This page collects calculated values of minimum direct gap, electron affinity and ionisation energy for 15 films that contain strontium. All calculations were carried out in GPAW with HSE06@PBE. The geometries were taken from an earlier relaxation performed with PBEsol.

| crystal | crystal structure | film | minimum direct gap (eV) | electron affinity (eV) | ionisation energy (eV) |
|---|---|---|---|---|---|
| SrSiN2(010) | P2_1/c | 10.9 Å | 3.282 | 1.26 | 4.451 |
| SrSnO2(010) | P2_1/m | 8.9 Å | 3.100 | 1.73 | 4.555 |
| Sr2MgB2S6(100) | C2/m | 14.5 Å | 2.559 | 2.56 | 5.121 |
| Rb3Sr3Se2C3O7F3(11-20) | – | 8 Å, Se at the surface | 3.652 | 2.01 | 5.644 |
| Sr2MgH5I(10-10) | – | 9 Å, I at the surface | 3.017 | 2.71 | 5.730 |
| SrCO3(001) | Pnma | 16.8 Å | 5.240 | 0.64 | 5.885 |
| Sr2CN2Cl2(010) | C2/m | 4.2 Å | 4.371 | 1.70 | 6.016 |
| Sr2InPO6(110) | Fm-3m | 8.2 Å | 1.728 | 4.68 | 6.406 |
| SrSO3(010) | P2_1/m | 15.7 Å | 5.489 | 1.35 | 6.836 |
| Sr2ZrHfO6(100) | I4/m | 8.6 Å | 5.289 | 1.85 | 7.115 |
| CsSrBr3(100) | Pnma | 12.6 Å | 5.307 | 2.19 | 7.501 |
| SrMoSnO6(11-20) | P312 | 10.7 Å | 3.488 | 4.76 | 8.243 |
| SrWO4(001) | I4_1/a | 5.9 Å | 6.433 | 1.82 | 8.255 |
| SrCaF4(110) | – | 8 Å, Ca at the surface | 7.652 | 1.02 | 8.671 |
| SrF2(111) | fluorite | 6.6 Å | 8.417 | 1.12 | 9.498 |

The minimum direct gap is largest for SrF2(111) and smallest for Sr2InPO6(110), with values of 8.417 eV and 1.728 eV respectively. There is a general tendency for the ionisation energy to increase along with the minimum direct gap, with some departures from it. SrSiN2(010) and Sr2InPO6(110) run counter to this tendency. SrSiN2(010) has the larger minimum direct gap of the two, 3.282 eV against 1.728 eV, but a lower ionisation energy, 4.451 eV against 6.406 eV. The 3 crystals that contain fluorine have a mean minimum direct gap of 6.574 eV, compared with 4.109 eV for the others.